Below you'll find 15 crystals of space group P222_1 with their band gaps. These are calculated values. The method was PBEsol, run in GPAW 26.7.0. The mean atomic mass is simply taken from the composition.

<table>
<tr><th>crystal</th><th>band gap (eV)</th><th>mean atomic mass (u)</th></tr>
<tr><td>InBAsP</td><td>0.000</td><td>58</td></tr>
<tr><td>TaNbMoSi6</td><td>0.000</td><td>60</td></tr>
<tr><td>GaInAu2S4</td><td>0.000</td><td>88</td></tr>
<tr><td>InTlAu2S4</td><td>0.000</td><td>105</td></tr>
<tr><td>In2AgAuS4</td><td>0.000</td><td>83</td></tr>
<tr><td>AlGa2InSb4</td><td>0.000</td><td>96</td></tr>
<tr><td>TaWSi2C4</td><td>0.000</td><td>59</td></tr>
<tr><td>AlInAu2S4</td><td>0.630</td><td>83</td></tr>
<tr><td>ScInCu2S4</td><td>0.884</td><td>52</td></tr>
<tr><td>ScInAu2S4</td><td>1.072</td><td>85</td></tr>
<tr><td>ScInAg2S4</td><td>1.192</td><td>63</td></tr>
<tr><td>AlGaAg2S4</td><td>1.274</td><td>55</td></tr>
<tr><td>BC2N</td><td>1.999</td><td>12</td></tr>
<tr><td>Li2ScInS4</td><td>2.626</td><td>38</td></tr>
<tr><td>ZrHfSiO6</td><td>4.726</td><td>44</td></tr>
</table>

The series ScInCu2S4 0.884 eV, ScInAg2S4 1.192 eV, ScInAu2S4 1.072 eV changes only one element, down the periodic table. The band gap is not monotonic here. Mean atomic mass and band gap mostly move in opposite directions. Where the mean atomic mass is higher, the band gap is usually smaller. Compare ScInAu2S4 with InBAsP. ScInAu2S4 has the higher mean atomic mass of the two, 85 u against 58 u. Its band gap is still larger, 1.072 eV against 0.000 eV.